The table lists 13 films that contain tellurium with their band gap, ionisation energy and electron affinity. Every value comes from my HSE06@PBE calculations in GPAW 26.7.0. All structures had been relaxed with PBEsol first, and I used them as they were.

| crystal | crystal structure | film | band gap (eV) | ionisation energy (eV) | electron affinity (eV) |
|---|---|---|---|---|---|
| Pb3TeSe2(010) | P2_1/m | 6.6 Å | 0.95 | 4.8 | 3.866 |
| CdPb3Te4(100) | C2/m | 14.6 Å | 1.15 | 4.3 | 3.194 |
| Pb2TeS(11-20) | P3m1 | 4.3 Å | 1.63 | 5.1 | 3.448 |
| Cd2TeSe(110) | – | 9 Å, Te at the surface | 1.95 | 5.7 | 3.700 |
| ZnCdTeSe(110) | – | 9 Å, Se at the surface | 1.99 | 5.9 | 3.920 |
| CdTe(110) | – | 9 Å, Te at the surface | 2.15 | 5.7 | 3.525 |
| Cd3Te2Se(100) | Imm2 | 9.0 Å | 2.16 | 5.8 | 3.685 |
| ZnCdHgTe3(100) | Imm2 | 4.5 Å | 2.33 | 5.5 | 3.216 |
| Zn2TeSe(11-20) | R3m | 6.2 Å | 2.45 | 5.9 | 3.493 |
| MgZnHgTe3(11-20) | P3m1 | 4.5 Å | 2.79 | 5.9 | 3.116 |
| Mg3TeSeS(11-20) | P3m1 | 10.6 Å | 2.94 | 6.0 | 3.091 |
| KAlTe2(101) | I4/mcm | 5.3 Å | 3.03 | 5.0 | 1.962 |
| Zn3Te2S(11-20) | P3m1 | 4.1 Å | 3.47 | 6.2 | 2.700 |

As far as I can see, electron affinity tends to drop as band gap rises in this set. I'd point out Cd3Te2Se(100) and CdPb3Te4(100) as a counterexample. Cd3Te2Se(100) has a band gap of 2.16 eV and CdPb3Te4(100) one of 1.15 eV, while their electron affinities are 3.685 eV and 3.194 eV, so the electron affinity of Cd3Te2Se(100) is larger. ZnCdTeSe(110) comes out on top in electron affinity at 3.920 eV, while KAlTe2(101) sits at the bottom with 1.962 eV. For the 6 crystals that contain selenium I get a mean electron affinity of 3.626 eV, against 3.023 eV for all the others.